Calculated formation energy, volume per atom and net spin moment per atom for 10 crystals of three elements follow. Method: PBE, program: VASP.

```
crystal,structure,formation energy (eV/atom),volume per atom (Å³),net moment per atom (μB)
ScAl10Fe2,Cmcm,-0.327,15.26,0.0
TiMnSn,P321,-0.090,17.06,0.0
K4CoBi2,C222_1,-0.071,40.59,0.0
ZrHf3V2,Fd-3m,0.117,19.32,0.0
Cr2CoB2,Pnma,-0.123,9.17,0.0
CaAl8Ni4,I4/mmm,-0.529,14.51,0.0
CoMo9B6,I4/m,-0.375,11.46,0.0
Lu3V3C5,P6_3/mmc,-0.331,13.19,0.0
HfTaFe4,P6_3mc,-0.250,13.54,0.9
MnCd2Rh,Heusler,0.057,17.18,0.9
```

Crystals with a higher formation energy mostly have a larger volume per atom as well. Cr2CoB2 and CaAl8Ni4 break the pattern. Formation energy: −0.123 eV/atom for Cr2CoB2, −0.529 eV/atom for CaAl8Ni4. Volume per atom: 9.17 Å³ for Cr2CoB2, 14.51 Å³ for CaAl8Ni4, so the volume per atom of Cr2CoB2 is smaller.